# Silver-doped crystals that contain fluorine: computed gap between filled and empty levels and change in volume per atom

I calculated the gap between filled and empty levels and change in volume per atom of 8 silver-doped crystals that contain fluorine with PBEsol in VASP. The results are in the table.

```
crystal   crystal structure                                                               defect  gap between filled and empty levels (eV)  change in volume (%)
Na2CaOF2             P4/mmm    Ag-doped, +1% biaxial strain in the (001) plane, cell of 24 atoms                                     0.000                  -1.9
Mg4H7F                 Amm2                                           Ag-doped, cell of 24 atoms                                     0.092                   2.8
MgF2               P4_2/mnm  Ag-doped, −2.4% biaxial strain in the (001) plane, cell of 24 atoms                                     0.216                   3.4
RbCdF3     cubic perovskite                                           Ag-doped, cell of 35 atoms                                     0.000                  -0.5
SrF2               fluorite                                           Ag-doped, cell of 24 atoms                                     0.560                  -1.8
CaZnF4                 Cmmm                                           Ag-doped, cell of 24 atoms                                     0.000                  -0.5
KMgF3      cubic perovskite                                           Ag-doped, cell of 35 atoms                                     4.335                  -0.9
CaMgF4               P4/mmm                                           Ag-doped, cell of 24 atoms                                     0.000                  -0.3
```

In this table the gap between filled and empty levels and the change in volume per atom show no clear relation.